The table lists formation energy, lattice parameter a, density and effective electron mass for 6 crystals of space group P4/nmm, all calculated at the LDA level with SIESTA 5.4.2.

```
crystal  formation energy (eV/atom)  a (Å)  density (g/cm³)  electron mass (mₑ)
LiHO                        -1.8177  3.481             1.67               0.665
KLiTe                       -1.1706  4.707             3.48               0.233
NaLiTe                      -1.0456  4.425             3.74               0.416
NaCuS                       -0.8133  3.809             4.20               0.137
LiInO2                      -1.9169  3.287             5.70               0.418
SnPbO2                      -1.4174  3.899             8.11               0.258
```

Between NaCuS (0.137 mₑ) and LiHO (0.665 mₑ) lies the whole spread of effective electron mass in this table. The effective electron mass mostly runs against the formation energy here, with some exceptions. Not every pair fits. LiHO has -1.8177 eV/atom for the formation energy and LiInO2 has -1.9169 eV/atom, but the effective electron mass of LiHO (0.665 mₑ) is larger than that of LiInO2 (0.418 mₑ). Measured volumes are usually slightly larger than those from LDA. Densities from it are thus slightly too high.